A table of crystals of space group C2/m that contain sulfur and their minimum direct gaps

For a first look at crystals of space group C2/m that contain sulfur, the table shows the minimum direct gaps of 13 of them, as calculated with PBEsol in FLEUR MaX-R8.1. A different method, r2SCAN, was used earlier to relax the crystal structures. The mean atomic mass only depends on which atoms are in the formula, so it is not part of the calculated results.

```
crystal     minimum direct gap (eV)  mean atomic mass (u)
Pb4TeSe2S                      0.43                   143
Pb2SeS                         0.32                   131
Pb5SeS4                        0.32                   124
Pb6SeS5                        0.31                   124
Pb7SeS6                        0.32                   123
Ge6Te3Se2S                     0.18                    84
TiPt2SnS8                      0.66                    68
Li2ScBiS4                      1.80                    50
Ca5SeS4                        2.60                    41
Li2ScSbS4                      1.37                    39
Li2YScS4                       1.80                    34
Li2ScAsS4                      1.82                    33
Mg5ZnS6                        2.12                    32
```

There is a tendency here: a larger minimum direct gap usually goes along with a lower mean atomic mass. Pb4TeSe2S and Ge6Te3Se2S go against this. With 0.43 eV, Pb4TeSe2S has the larger minimum direct gap (for Ge6Te3Se2S it is 0.18 eV), but the mean atomic mass of Pb4TeSe2S, 143 u, is higher than that of Ge6Te3Se2S, 84 u. Look at the series Li2ScAsS4 1.82 eV, Li2ScSbS4 1.37 eV, Li2ScBiS4 1.80 eV. Only one element is swapped, each time for the next one down its group, yet the minimum direct gap does not move in one direction throughout. The largest minimum direct gap belongs to Ca5SeS4 (2.60 eV), and the smallest to Ge6Te3Se2S (0.18 eV). The 5 crystals that contain lead have a mean minimum direct gap of 0.34 eV. For the others, the mean is 1.54 eV. A word of caution: whether all of these crystals can be made is not something these calculations can show. Some of them are only on paper.